We take 10 crystals that contain samarium and compare their volume per atom and density, calculated with PBE using VASP. The formula alone gives the mean atomic mass. It does not depend on the calculations.

| crystal | structure | volume per atom (Å³) | mean atomic mass (u) | density (g/cm³) |
|---|---|---|---|---|
| SmZn3I2 | P4/mmm | 31.09 | 100.0 | 5.3 |
| SmH3 | Cu3Au type | 9.89 | 38.3 | 6.4 |
| SmH3 | P1 | 9.86 | 38.3 | 6.5 |
| SmNb | P6/mmm | 30.97 | 121.6 | 6.5 |
| SmO3 | P6/mmm | 11.23 | 49.6 | 7.3 |
| SmNb | Cmmm | 25.46 | 121.6 | 7.9 |
| SmO3 | Fm-3m | 10.13 | 49.6 | 8.1 |
| SmTa3Cl2 | R-3m | 24.45 | 127.4 | 8.6 |
| Sm3Ta | Im-3m | 29.74 | 158.0 | 8.8 |
| SmTa3Cl2 | P4mm | 22.77 | 127.4 | 9.3 |

- The largest volume per atom belongs to SmZn3I2, at 31.09 Å³, and the smallest volume per atom to SmH3 (P1), at 9.86 Å³.
- On the whole, the crystals with a larger volume per atom are also the ones with a higher mean atomic mass.
- Take SmZn3I2 and SmTa3Cl2 (R-3m): the volume per atom is larger for SmZn3I2 (31.09 Å³ against 24.45 Å³), but the mean atomic mass is lower (100.0 u against 127.4 u).